This table contains elastic constant C12, mean nearest-neighbour distance and density of 13 crystals of the CsCl type. The values come from r2SCAN calculations run in VASP 6.6.1.

```
crystal  C12 (GPa)  mean nearest-neighbour distance (Å)  density (g/cm³)
HfPt        180.91                                 2.87            17.11
HfRu        110.40                                 2.79            13.82
TiPt        217.94                                 2.74            12.73
YAu          69.52                                 3.11            10.28
CdAg         86.92                                 2.90             9.76
NiSn        110.90                                 2.74             9.29
BaHg         18.59                                 3.60             7.81
ScCd         61.61                                 3.05             5.96
ScGa         78.05                                 2.89             5.10
CsBr          8.10                                 3.75             4.37
YMg          35.78                                 3.30             3.39
MgTi         66.66                                 2.90             3.20
KBr           5.61                                 3.44             3.15
```

Where the elastic constant C12 is higher, the mean nearest-neighbour distance is usually smaller. HfPt and HfRu do not follow this tendency. HfPt has the higher elastic constant C12 (180.91 GPa against 110.40 GPa), but its mean nearest-neighbour distance is larger (2.87 Å against 2.79 Å).